The table lists the bulk modulus, longitudinal speed of sound and linear thermal expansion coefficient at 300 K of 12 crystals of two elements, calculated with PBEsol in Quantum ESPRESSO 7.5.

| crystal | bulk modulus (GPa) | longitudinal speed of sound (km/s) | linear thermal expansion at 300 K (×10⁻⁶/K) |
|---|---|---|---|
| LiI (zinc blende) | 16 | 2.53 | 20 |
| LaTl3 (Cu3Au type) | 55 | 2.79 | 19 |
| Ag3Pb (Cu3Au type) | 88 | 3.17 | 24 |
| HgF2 (fluorite) | 102 | 3.60 | 23 |
| IrSn2 (fluorite) | 130 | 4.00 | 10 |
| SrH2 (Pnma) | 41 | 4.65 | 15 |
| BaSi2 (P4_332) | 59 | 4.94 | 11 |
| Cu3Pd (Cu3Au type) | 183 | 5.09 | 13 |
| Si3Sn (P-4m2) | 76 | 6.14 | 3 |
| NbP (I4_1md) | 201 | 7.26 | 5 |
| Al2Ru (I4/mmm) | 178 | 7.47 | 8 |
| TiSi2 (Cmcm) | 141 | 8.46 | 9 |

Crystals with a larger linear thermal expansion coefficient at 300 K mostly showed a lower longitudinal speed of sound. The tendency did not hold for TiSi2 compared with Si3Sn: with a larger linear thermal expansion coefficient at 300 K (9 ×10⁻⁶/K against 3 ×10⁻⁶/K), TiSi2 had a higher longitudinal speed of sound, 8.46 km/s against 6.14 km/s. Averaged over the 3 crystals that contain silicon, the linear thermal expansion coefficient at 300 K was 8 ×10⁻⁶/K. The remaining crystals averaged 15 ×10⁻⁶/K. The linear thermal expansion coefficient at 300 K ranged from 3 ×10⁻⁶/K for Si3Sn to 24 ×10⁻⁶/K for Ag3Pb.